Volume per atom and density across crystals with the spinel structure

For 7 crystals with the spinel structure the table gives volume per atom and density, each value calculated at the PBEsol level with Quantum ESPRESSO 7.5.

| crystal | volume per atom (Å³) | density (g/cm³) |
|---|---|---|
| LiAu2F4 | 14.0 | 8.069 |
| In2CuO4 | 12.6 | 6.739 |
| Ga2CuO4 | 10.3 | 6.131 |
| GeNi2O4 | 9.9 | 6.112 |
| LiNb2O4 | 11.0 | 5.552 |
| Al2CuO4 | 9.4 | 4.559 |
| Sc2CdS4 | 21.7 | 3.612 |

Of all the crystals here, the volume per atom is largest for Sc2CdS4 (21.7 Å³) and smallest for Al2CuO4 (9.4 Å³). Knowing the volume per atom of a crystal here doesn't tell you much about its density, since the two aren't related in any obvious way. It helps to remember that density is the mean atomic mass over the volume per atom, and if the mass is in u and the volume in Å³, a factor of 1.6605 turns the result into g/cm³. Take Al2CuO4 9.4 Å³, Ga2CuO4 10.3 Å³, In2CuO4 12.6 Å³: only one element changes, down its group, and the volume per atom climbs steadily along the way.